Crystals of three elements: density and formation energy

The table below lists 17 crystals of three elements with their density and formation energy. All values were calculated with r2SCAN+D3(BJ) in the unnamed plane-wave code.

```
crystal           density (g/cm³)  formation energy (eV/atom)
CaOs4Sb12 (Im-3)            9.272                       -0.18
B2PN (Amm2)                 2.207                       -0.27
CaH6C2 (P2_1/c)             1.441                       -0.27
PtSnTe4 (P3m1)              7.986                       -0.28
AlGa2As3 (P3m1)             4.818                       -0.50
Ti3TaSi4 (Pmmm)             6.281                       -0.51
CuInS2 (I-42d)              4.822                       -0.69
Cu2GeCl6 (R-3)              3.610                       -0.81
GaAgO2 (P4/mmm)             6.916                       -0.85
HfPtS4 (P2/m)               6.747                       -1.11
Hf2Te3Se (Cm)               7.649                       -1.12
Zr3Te5Se (R3)               6.074                       -1.14
NbMoS4 (Cm)                 4.751                       -1.17
MgSb2O6 (C2/m)              5.515                       -1.78
MgGeO3 (Cmcm)               5.351                       -2.27
Hf3WO8 (P-4m2)             10.985                       -3.21
LaAlO3 (Imma)               6.578                       -3.68
```

Knowing the formation energy of one of these crystals tells you little about its density. Among these crystals, Hf3WO8 has the highest density (10.985 g/cm³) and CaH6C2 the lowest (1.441 g/cm³). The 3 crystals that contain hafnium have a mean density of 8.460 g/cm³. For the others the mean is 5.402 g/cm³.